Table 1 lists the density of states near the Fermi level and Fermi velocity of 13 crystals of space group P4/mmm, calculated at the PBEsol level with FLEUR. Each structure had been relaxed with PBE before the present calculations. Unlike the other columns, the mean atomic mass is obtained from the formula rather than from the calculations.

```
crystal  DOS within 0.2 eV of the Fermi level (states/eV per atom)  mean Fermi velocity (×10⁵ m/s)  mean atomic mass (u)
TiTa                                                         1.602                           3.424                 114.4
HfTaSiC                                                      0.396                           5.702                  99.9
TaWC2                                                        0.408                           8.158                  97.2
La2CuSi                                                      0.764                           3.407                  92.4
RuWN2                                                        0.770                           3.842                  78.2
TaMoC2                                                       0.467                           6.798                  75.2
HfNbC2                                                       0.305                           6.962                  73.9
MgIn                                                         0.414                          12.607                  69.6
CdCo2Si                                                      0.619                           3.178                  64.6
Zr2SN                                                        0.543                           7.851                  57.1
MnFeNi2                                                      0.803                           3.510                  57.0
Al2NiRh                                                      0.441                           4.483                  53.9
Al3Rh                                                        0.394                           7.196                  46.0
```

TiTa shows the highest density of states near the Fermi level in the set, 1.602 states/eV per atom, and HfNbC2 the lowest, 0.305 states/eV per atom. There is a clear tendency for the Fermi velocity to be lower in crystals whose density of states near the Fermi level is higher. One departure from this trend involves MgIn and HfNbC2: although the density of states near the Fermi level of MgIn is higher (0.414 states/eV per atom versus 0.305 states/eV per atom), its Fermi velocity, 12.607 ×10⁵ m/s, is higher than that of HfNbC2, 6.962 ×10⁵ m/s. The 4 crystals that contain carbon have a mean density of states near the Fermi level of 0.394 states/eV per atom, compared with 0.706 states/eV per atom for the rest.